**Calculated work function and density of states near the Fermi level of films with (100) faces that contain silicon**

Here 7 films with (100) faces that contain silicon are set side by side by their work function and density of states near the Fermi level. Every value was computed with PBE using GPAW 26.7.0. These calculations started from structures already relaxed with LDA.

| crystal | crystal structure | film | work function (eV) | DOS within 0.2 eV of the Fermi level (states/eV per atom) |
|---|---|---|---|---|
| TiSi2(100) | Fddd | 5.9 Å | 3.77 | 0.679 |
| ZrVSi2(100) | Pmn2_1 | 7.3 Å | 3.91 | 0.840 |
| AlNi4Si3(100) | – | 10 Å, Al at the surface | 4.11 | 0.437 |
| WMoSi4(100) | Cmmm | 9.0 Å | 4.26 | 0.428 |
| Ni4Si3Ge(100) | – | 10 Å, Ge at the surface | 4.64 | 0.415 |
| Pt2SiGe(100) | Pmn2_1 | 5.4 Å | 4.74 | 0.421 |
| NiSi(100) | – | 10 Å, Si at the surface | 4.80 | 0.421 |

In most cases, the crystals with the larger work function turn out to be the ones with the lower density of states near the Fermi level. The comparison between NiSi(100) and Ni4Si3Ge(100) breaks the pattern. The work function is 4.80 eV for NiSi(100) and 4.64 eV for Ni4Si3Ge(100), but the density of states near the Fermi level of NiSi(100), 0.421 states/eV per atom, is higher than the 0.415 states/eV per atom found for Ni4Si3Ge(100).